The minimum direct gaps given here for 13 crystals that contain zinc were obtained by calculation, using PBEsol as implemented in SIESTA 5.4.2. The calculations use structures that had first been relaxed with r2SCAN. The mean atomic mass needs no calculation. It is given by the formula of each crystal.

```
crystal               minimum direct gap (eV)  mean atomic mass (u)
Mg5ZnO6 (C2/m)                           3.93                    24
Mg2Zn3O5 (Imm2)                          1.51                    32
Zn4TeSe2S (Cm)                           1.00                    72
Zn2CdHg2Te5 (Imm2)                       0.25                   128
MgZn4O5 (I4/mmm)                         2.50                    37
ScZn4InO7 (P6_3/mmc)                     1.38                    41
Na2HfZnO4 (C2/m)                         3.41                    44
ZnPbO2 (P2_1/m)                          1.79                    76
Mg5ZnO6 (P31m)                           2.94                    24
MgZnO2 (C2/m)                            2.48                    30
Y4MgZnS8 (F-43m)                         1.00                    50
BaZnF4 (Cmc2_1)                          4.92                    46
Zn2CdSe3 (P6_3mc)                        0.88                    80
```

Of all crystals in the table, BaZnF4 has the largest minimum direct gap (4.92 eV) and Zn2CdHg2Te5 the smallest (0.25 eV). There is a tendency, with some exceptions, for the minimum direct gap to be smaller in crystals where the mean atomic mass is higher. Compare BaZnF4 with MgZnO2. Although BaZnF4 has the higher mean atomic mass (46 u, against 30 u for MgZnO2), its minimum direct gap of 4.92 eV is larger than the 2.48 eV of MgZnO2.